# Point defects in crystals that contain molybdenum: calculated density of states near the Fermi level, distance to the site's neighbours and change in volume per atom

Using SIESTA at the PBE level, we have calculated the density of states near the Fermi level, distance to the site's neighbours and change in volume per atom of 8 point defects in crystals that contain molybdenum. The results are collected in the table below.

```
crystal  crystal structure                     defect  DOS within 0.4 eV of the Fermi level (states/eV per atom)  mean distance to neighbours (Å)  change in volume (%)
VMoC                 I-4m2                      25% W                                                       0.75                             2.08                  0.07
TaMo                  Cmmm                     25% Nb                                                       0.91                             2.82                  1.83
MoH               P4_2/mmc                    6.25% F                                                       0.58                             2.19                  3.11
Re2MoO9               Cmmm  N-doped, cell of 24 atoms                                                       0.24                             1.87                  0.57
Mo3Si                Pm-3n                    16.7% W                                                       0.47                             2.86                  0.42
NbMoCN                P3m1                   11.1% Sb                                                       0.41                             2.39                  2.66
HfMoN2               P-6m2                      25% C                                                       0.50                             2.22                  0.69
WMo3                  Cmmm                   16.7% Ta                                                       0.52                             2.78                  1.60
```

The data provide no clear evidence of a correlation between the distance to the site's neighbours and the density of states near the Fermi level.